## Change in volume per atom and distance to the site's neighbours in point defects in crystals that contain tantalum

This table covers 10 point defects in crystals that contain tantalum. It shows change in volume per atom and distance to the site's neighbours. Each value is a MACE-MPA-0 result from MACE.

```
crystal      crystal structure                      defect  change in volume (%)  mean distance to neighbours (Å)
TaNbRu2                 P4/mmm   W-doped, cell of 32 atoms                 −1.00                           2.8055
TaC                  rock salt  Ga-doped, cell of 54 atoms                  0.06                           2.2372
Ti2TaAlC2               P6_3mc                      25% Nb                  0.25                           2.1695
Ta2W3N5                  P-6m2                     6.67% C                  0.38                           2.2237
Ta                         bcc  Zr-doped, cell of 32 atoms                  0.62                           2.9262
Ta2GaC                P6_3/mmc   B-doped, cell of 32 atoms                  0.64                           2.2245
TaInSi2O8                I-4m2  Cd-doped, cell of 48 atoms                  0.88                           2.3427
Ti3Ta3Al2C4               P3m1                    11.1% Hf                  1.33                           2.2436
Ta4NbC4                   I4/m   S-doped, cell of 36 atoms                  2.15                           2.3892
Li7TaO6                     R3   S-doped, cell of 56 atoms                  3.33                           2.3078
```

Of all the crystals here, Zr-doped Ta has the largest distance to the site's neighbours. Its value is 2.9262 Å. The smallest distance to the site's neighbours is that of Ti2TaAlC2 with 25% Nb, 2.1695 Å. Distance to the site's neighbours and change in volume per atom do not follow each other in any clear way in this set. The 5 crystals that contain carbon have a mean distance to the site's neighbours of 2.2528 Å. The others average 2.5212 Å.